**Density of states near the Fermi level and work function for a set of films with (001) faces**

The table lists 15 films with (001) faces with their density of states near the Fermi level and work function, all calculated with PBE in SIESTA 5.4.2. The crystal structures were relaxed beforehand with PBEsol, a different method from the one used for these values.

```
crystal        crystal structure    film  DOS within 0.2 eV of the Fermi level (states/eV per atom)  work function (eV)
FeCo(001)                   P2/c   8.0 Å                                                       0.92               3.954
ScSe(001)              rock salt   8.1 Å                                                       0.53               2.660
WMo2(001)                   Fmmm  20.0 Å                                                       0.71               4.148
Nb2W5(001)                  C2/m   5.2 Å                                                       1.07               3.419
Hf2NbN3(001)                Immm  19.0 Å                                                       0.41               3.059
Al4Co3(001)                 C2/m  13.5 Å                                                       0.99               3.986
VO2(001)                P4_2/mnm   7.0 Å                                                       0.43               4.552
BeAu(001)                  P2_13   7.0 Å                                                       0.31               4.973
Ru2Si(001)                  Pnma   3.7 Å                                                       0.83               4.334
HfN(001)               rock salt   9.1 Å                                                       0.40               1.712
Y5Ru2(001)                  C2/c   3.6 Å                                                       0.79               2.064
CoNiSiGe(001)               P2_1   4.5 Å                                                       0.73               4.397
Pt(001)                      fcc   9.8 Å                                                       1.76               5.478
MnSe(001)              rock salt  13.1 Å                                                       0.58               3.919
YSb(001)               rock salt  15.3 Å                                                       0.13               3.940
```

The work functions do not follow the densities of states near the Fermi level in any clear way in these data. The density of states near the Fermi level is highest for Pt(001) (1.76 states/eV per atom) and lowest for YSb(001) (0.13 states/eV per atom).